Calculated maximum gap near the Fermi level and maximum atomic spin moment for 13 point defects in crystals that contain aluminium are tabulated here. Method: r2SCAN+D3(BJ), program: the unnamed code. The crystal structures had been relaxed with r2SCAN before these calculations.

| crystal | crystal structure | defect | max. gap near the Fermi level (eV) | max. spin moment of an atom (μB) |
|---|---|---|---|---|
| Sc3Al2GaN6 | R3 | N vacancy (site 2 of 4), cell of 23 atoms | 1.124 | 0.1 |
| YScAlInO6 | R3 | Zn-doped, cell of 40 atoms | 3.676 | 0.1 |
| Al3BN4 | Cmc2_1 | Al interstitial, cell of 33 atoms | 1.501 | 0.2 |
| Al3GaO6 | Cm | Ge-doped, cell of 40 atoms | 2.880 | 0.2 |
| AlGa7N8 | Cm | Si-doped, cell of 48 atoms | 1.052 | 0.2 |
| Sr2NbAlO6 | Fm-3m | Zn-doped, cell of 40 atoms | 3.160 | 0.2 |
| Sc3AlIn2N6 | P31m | N interstitial, cell of 37 atoms | 0.651 | 0.2 |
| Al2InN3 | Cm | C-doped, cell of 36 atoms | 0.856 | 0.3 |
| Mg2Al3GaO8 | R-3m | Al vacancy, cell of 27 atoms | 4.048 | 0.5 |
| TaNbAl2O8 | Pnc2 | Al-on-Nb antisite, cell of 48 atoms | 2.839 | 0.6 |
| AlGa2N3 | Imm2 | Ti-doped, cell of 30 atoms | 3.193 | 0.6 |
| Mg3AlGaO6 | R3m | Ga vacancy, cell of 43 atoms | 3.188 | 0.6 |
| AlGa2InAs4 | P-4m2 | Ti-doped, cell of 32 atoms | 0.334 | 0.8 |

No clear link between the maximum atomic spin moment and the maximum gap near the Fermi level is visible here. The 6 crystals that contain oxygen have a mean maximum gap near the Fermi level of 3.299 eV. The others average 1.244 eV.